### Table of mean nearest-neighbour distance and density for crystals that contain lanthanum

This table records the mean nearest-neighbour distance and density calculated for 13 crystals that contain lanthanum. VASP 6.6.1 was used with PBE throughout. The mean atomic mass was taken from the formula and was not calculated.

| crystal | structure | mean nearest-neighbour distance (Å) | mean atomic mass (u) | density (g/cm³) |
|---|---|---|---|---|
| LaRh3B | Pm-3m | 2.317 | 91.69 | 9.713 |
| La2Au2GeSn | P3m1 | 2.898 | 143.85 | 9.421 |
| La2ZnPt | P4/mmm | 3.193 | 134.57 | 8.708 |
| La2CuHgSb4 | P-4m2 | 3.072 | 128.62 | 7.991 |
| La5Bi3 | P6_3/mcm | 3.316 | 165.19 | 7.925 |
| LaYN2 | P4/mmm | 2.561 | 63.96 | 6.320 |
| LaY2AlO6 | P3m1 | 2.195 | 43.97 | 5.476 |
| SrLaScO4 | I4mm | 2.162 | 47.93 | 5.336 |
| KLaNb2Se6 | P4/mmm | 2.734 | 83.76 | 5.288 |
| LaSO | Cmce | 2.299 | 62.32 | 5.270 |
| LaAlO3 | P6_3/mmc | 1.980 | 42.78 | 5.157 |
| LaMg2B | P6_222 | 2.550 | 49.58 | 3.767 |
| CsKLiLaCl6 | F-43m | 2.859 | 53.06 | 2.841 |

No crystal in the table had a mean nearest-neighbour distance above that of La5Bi3, which was 3.316 Å, or below that of LaAlO3, which was 1.980 Å. Crystals with a larger mean nearest-neighbour distance mostly had a higher mean atomic mass as well. The tendency did not hold for CsKLiLaCl6 and LaRh3B. CsKLiLaCl6 had a mean nearest-neighbour distance of 2.859 Å and a mean atomic mass of 53.06 u, while LaRh3B had 2.317 Å and 91.69 u, so the larger mean nearest-neighbour distance came with the lower mean atomic mass. Another exception concerned LaMg2B and LaSO. Although LaMg2B had the larger mean nearest-neighbour distance, at 2.550 Å against 2.299 Å, its mean atomic mass was lower, at 49.58 u against 62.32 u for LaSO. For La2Au2GeSn the mean nearest-neighbour distance was 2.898 Å and the mean atomic mass 143.85 u. For CsKLiLaCl6 the mean nearest-neighbour distance was almost the same, 2.859 Å, while the mean atomic mass was clearly different, 53.06 u. As is usual for PBE, the calculated volumes tend to be slightly larger than measured ones, so the densities are slightly low.